### Results for films that contain cobalt: surface energy and mean nearest-neighbour distance

We calculated the surface energy and mean nearest-neighbour distance of 15 films that contain cobalt with PBEsol, using VASP 6.6.1. The results are collected in the table.

```
crystal         crystal structure    film  surface energy (J/m²)  mean nearest-neighbour distance (Å)
CoMo2S4(100)                 C2/m   5.5 Å                   2.75                                 2.19
Fe3Co(100)                   Pmma   4.0 Å                   2.73                                 2.35
AlCoRu(100)                  I4mm   5.7 Å                   2.67                                 2.46
Nb4CoSi(101)               P4/mcc   3.9 Å                   2.61                                 2.48
HfCoNiSi2(100)              I-4m2   3.7 Å                   2.38                                 2.24
NbCoSn(110)          half-Heusler   6.2 Å                   2.38                                 2.49
CoCuSi2(100)               Pmn2_1  10.2 Å                   1.98                                 2.25
TiCo(110)               CsCl type   8.3 Å                   1.98                                 2.45
TiAlCoRh(110)                P4mm   6.4 Å                   1.96                                 2.47
CoP(001)                     Pnma  13.7 Å                   1.78                                 2.18
Co2Sb(100)                 P4/nmm   9.3 Å                   1.55                                 2.44
CdCoNiGe(110)                P4mm   6.0 Å                   1.31                                 2.44
CoSi(110)               CsCl type   7.8 Å                   1.15                                 2.32
FeCoO2(110)                P4/mmm   4.2 Å                   0.58                                 2.04
LiCoAs(001)                P4/nmm   6.1 Å                   0.44                                 2.44
```

For this set of crystals, the mean nearest-neighbour distance and the surface energy appear to vary independently of each other.